### Values of density of states near the Fermi level and Fermi velocity across crystals of two elements

For 14 crystals of two elements, the density of states near the Fermi level and Fermi velocity were calculated with revPBE using Elk and are given below. These calculations start from structures relaxed with PBE. The column of mean atomic mass is derived from the formula alone.

| crystal | structure | DOS within 0.2 eV of the Fermi level (states/eV per atom) | mean Fermi velocity (×10⁵ m/s) | mean atomic mass (u) |
|---|---|---|---|---|
| Re2W | I4/mmm | 0.86 | 6.417 | 185.42 |
| YHg | CsCl type | 1.05 | 3.608 | 144.75 |
| ErSb | rock salt | 8.35 | 0.432 | 144.51 |
| NbW | Cmmm | 0.68 | 7.000 | 138.37 |
| ScIn3 | Cu3Au type | 0.53 | 5.718 | 97.35 |
| TaC | rock salt | 0.32 | 9.472 | 96.48 |
| GaRu | CsCl type | 0.94 | 4.620 | 85.40 |
| CaY | CsCl type | 1.67 | 2.330 | 64.49 |
| ScGa3 | Cu3Au type | 0.46 | 5.945 | 63.53 |
| YMg | CsCl type | 1.27 | 3.094 | 56.61 |
| NbN | NiAs type | 0.20 | 4.495 | 53.46 |
| NbN | rock salt | 0.46 | 8.366 | 53.46 |
| ScAl3 | Cu3Au type | 0.33 | 7.240 | 31.48 |
| TiN | rock salt | 0.42 | 7.031 | 30.94 |

TaC has the highest Fermi velocity in the table at 9.472 ×10⁵ m/s, while ErSb has the lowest at 0.432 ×10⁵ m/s. Crystals with a higher density of states near the Fermi level tend to have a lower Fermi velocity.

Compared with NbN (NiAs type), NbW has a higher density of states near the Fermi level, 0.68 states/eV per atom against 0.20 states/eV per atom, and nevertheless a higher Fermi velocity, 7.000 ×10⁵ m/s against 4.495 ×10⁵ m/s. The mean Fermi velocity is 3.011 ×10⁵ m/s among the 3 crystals that contain yttrium and 6.067 ×10⁵ m/s among the others.